# Computed formation energy, volume per atom and density for a set of crystals that contain cadmium

Calculated values (PBEsol, VASP) of the formation energy, volume per atom and density are tabulated for 6 crystals that contain cadmium.

```
crystal,structure,formation energy (eV/atom),volume per atom (Å³),density (g/cm³)
CrCdO2,P2_1/m,-1.13,14.213,5.7
Cd5Se4S,R-3m,-0.48,21.884,6.9
InCdAsS,R3m,-0.39,26.595,5.2
CdHgSeS,R3m,-0.37,26.848,6.6
Zn2CdHg3Te3S3,Cm,-0.31,27.555,6.6
Cd6Sb3As,R-3m,0.14,28.744,6.4
```

The volume per atom and the formation energy give one and the same ordering of the crystals. The volume per atom of Cd6Sb3As, 28.744 Å³, is the largest volume per atom in the table. At the other end stands CrCdO2 with 14.213 Å³.